### Calculated volume per atom and formation energy of crystals of space group P4/mmm

For 13 crystals of space group P4/mmm, I calculated the volume per atom and formation energy with PBE, using Quantum ESPRESSO 7.5. The values are collected below. The mean atomic mass follows from the formula alone and was not calculated.

\begin{tabular}{lrrr}
\hline
crystal & volume per atom (Å³) & mean atomic mass (u) & formation energy (eV/atom) \\
\hline
Cs3Rb2Cl5 & 35.1 & 74.7 & -1.9538 \\
YPbPS & 24.6 & 89.8 & -1.0595 \\
AlCd3 & 21.4 & 91.1 & 0.0918 \\
BaSrF4 & 18.6 & 50.2 & -3.8937 \\
NbRh & 15.9 & 97.9 & -0.4321 \\
Sr2NbBiO6 & 15.6 & 57.3 & -2.2505 \\
Ca2NbBiO6 & 15.2 & 47.8 & -2.0978 \\
Ba4Sn5PbO15 & 14.4 & 63.6 & -1.9646 \\
Sr2TaSnO6 & 14.3 & 57.1 & -2.5012 \\
LiZr2AlO6 & 13.5 & 31.2 & -2.2446 \\
CdCo2Si & 12.8 & 64.6 & -0.1700 \\
Cu6PdRhN2 & 11.6 & 61.9 & 0.2238 \\
SrHfAl2O6 & 10.3 & 41.6 & -2.8918 \\
\hline
\end{tabular}

The highest formation energy in the table belongs to Cu6PdRhN2 (0.2238 eV/atom), and the lowest to BaSrF4 (-3.8937 eV/atom). The mean atomic mass and the formation energy broadly rise together. Crystals with a higher mean atomic mass mostly also have a higher formation energy. Compare YPbPS with Cu6PdRhN2. The mean atomic mass is 89.8 u for YPbPS and 61.9 u for Cu6PdRhN2, so it is higher for YPbPS, yet the formation energy of YPbPS, -1.0595 eV/atom, is lower than the 0.2238 eV/atom of Cu6PdRhN2. For the 4 crystals that contain strontium, the formation energy averages -2.8843 eV/atom. The remaining crystals average -1.0674 eV/atom. With mean atomic masses of 63.6 u and 64.6 u, Ba4Sn5PbO15 and CdCo2Si hardly differ in this respect, whereas their formation energies of -1.9646 eV/atom and -0.1700 eV/atom do.

PBE usually gives volumes slightly larger than measured, and therefore densities slightly too low.